For 13 films that contain indium, the minimum direct gap, ionisation energy and electron affinity given here were calculated with r2SCAN, using VASP. The calculations start from structures that had been relaxed beforehand with PBEsol.

```
crystal              crystal structure                     film  minimum direct gap (eV)  ionisation energy (eV)  electron affinity (eV)
AlGaInN3(100)                     C2/m                   22.5 Å                     0.33                    6.73                     6.4
Al3In2P5(11-20)                    R3m                    8.0 Å                     1.90                    5.79                     4.1
Al5Ga3In2N10(11-20)                  –   8 Å, In at the surface                     1.79                    5.34                     3.6
InAlN2(010)                          –  12 Å, In at the surface                     1.52                    5.31                     4.0
AlGaInAs3(010)                    Imm2                    8.2 Å                     1.53                    5.27                     4.0
In2AsP(11-20)                      R3m                   10.6 Å                     1.25                    5.23                     4.0
In2SbP(11-20)                     P3m1                    6.6 Å                     1.28                    5.22                     4.3
Al2In3Sb4As(11-20)                 R3m                    6.7 Å                     0.54                    5.01                     4.6
GaInSbAs(11-20)                    R3m                   10.8 Å                     0.88                    4.90                     4.0
Al3InO6(0001)                        –   9 Å, In at the surface                     2.52                    4.66                     2.1
GaInBiAs(11-20)                    R3m                    6.6 Å                     0.51                    4.62                     4.4
Sc3AlInN5(010)                      Cm                    8.9 Å                     1.98                    4.19                     2.2
Y2Al5In3N10(11-20)                   –    8 Å, Y at the surface                     1.84                    3.71                     1.9
```

The minimum direct gap is largest for Al3InO6(0001) and smallest for AlGaInN3(100), with values of 2.52 eV and 0.33 eV. As a rule, though with some exceptions, the crystals with the larger minimum direct gaps have the smaller electron affinities. Not every pair follows the pattern. For Al3In2P5(11-20) and InAlN2(010), the minimum direct gaps are 1.90 eV and 1.52 eV, so Al3In2P5(11-20) has the larger minimum direct gap, yet the electron affinities are 4.1 eV and 4.0 eV, and the electron affinity of Al3In2P5(11-20) is the larger one. Likewise, In2SbP(11-20) has a larger minimum direct gap than GaInSbAs(11-20) (1.28 eV and 0.88 eV), and yet the electron affinity of In2SbP(11-20), 4.3 eV, is larger than that of GaInSbAs(11-20), 4.0 eV. Among the 5 crystals that contain arsenic, the minimum direct gap averages 0.94 eV, while the others average 1.65 eV.